Table contents: surface energy and mean nearest-neighbour distance of 9 films with (110) faces, from PET-MAD-S 1.6 calculations performed with UPET.

| crystal | crystal structure | film | surface energy (J/m²) | mean nearest-neighbour distance (Å) |
|---|---|---|---|---|
| GaAlN2(110) | P4/mmm | 12.4 Å | 1.3 | 2.042 |
| V(110) | bcc | 10.6 Å | 2.6 | 2.490 |
| LiGaPd2(110) | Heusler | 10.5 Å | 1.1 | 2.558 |
| ZrSi(110) | Cmcm | 10.5 Å | 2.5 | 2.567 |
| InAs(110) | zinc blende | 6.4 Å | 0.6 | 2.631 |
| CuTe(110) | rock salt | 9.5 Å | 0.5 | 2.636 |
| Ta(110) | bcc | 9.3 Å | 2.5 | 2.755 |
| GeBiTe2(110) | P2/m | 6.2 Å | 0.1 | 2.819 |
| LaBi2(110) | Cmce | 4.6 Å | 0.4 | 3.089 |

Among the listed crystals, surface energy is highest for V(110) (2.6 J/m²) and lowest for GeBiTe2(110) (0.1 J/m²). A higher surface energy is mostly accompanied by a smaller mean nearest-neighbour distance. Compared with LiGaPd2(110), Ta(110) has a higher surface energy (2.5 J/m² against 1.1 J/m²), while its mean nearest-neighbour distance is larger (2.755 Å against 2.558 Å).